**Computed values for crystals of space group R3m: maximum zone-centre phonon frequency without LO shift and transverse speed of sound**

This table gives calculated values of the maximum zone-centre phonon frequency without LO shift and transverse speed of sound for 14 crystals of space group R3m. The calculations were carried out with PET-OMat-S in UPET.

```
crystal      max. phonon at Γ, no LO shift (cm⁻¹)  transverse speed of sound (km/s)
Li2MnCo3O8                                  635.1                               3.6
VSi4C5                                      856.8                               6.1
GaMo2C                                      592.5                               3.3
TiNbPC                                      569.9                               4.4
AlIn4Sb2P3                                  320.5                               2.2
MgMnTe2                                     243.9                               1.7
CdNiSe2                                     225.7                               1.2
Al2Ni2Cu3                                   343.0                               2.7
NbGaCS                                      463.9                               3.1
HfWSiC                                      643.1                               1.8
ScAlIn2N4                                   628.6                               4.0
Al2NiCu4                                    339.3                               2.5
InBPN                                       947.3                               3.6
TiCoPd3Si10                                 384.1                               2.8
```

As a rule, though not without exceptions, the crystals whose maximum zone-centre phonon frequency without LO shift is higher are also those whose transverse speed of sound is higher. Not every pair follows this rule. With 643.1 cm⁻¹ against 463.9 cm⁻¹, HfWSiC has a higher maximum zone-centre phonon frequency without LO shift than NbGaCS, but its transverse speed of sound is lower: 1.8 km/s compared with 3.1 km/s.

The values of transverse speed of sound span the interval between CdNiSe2, at 1.2 km/s, and VSi4C5, at 6.1 km/s. Of the crystals listed, 3 contain nickel. Their mean transverse speed of sound is 2.1 km/s, while the mean for all others is 3.3 km/s.

It should be kept in mind that such calculations do not establish whether each of these crystals can be synthesized. Some are known only as theoretical structures.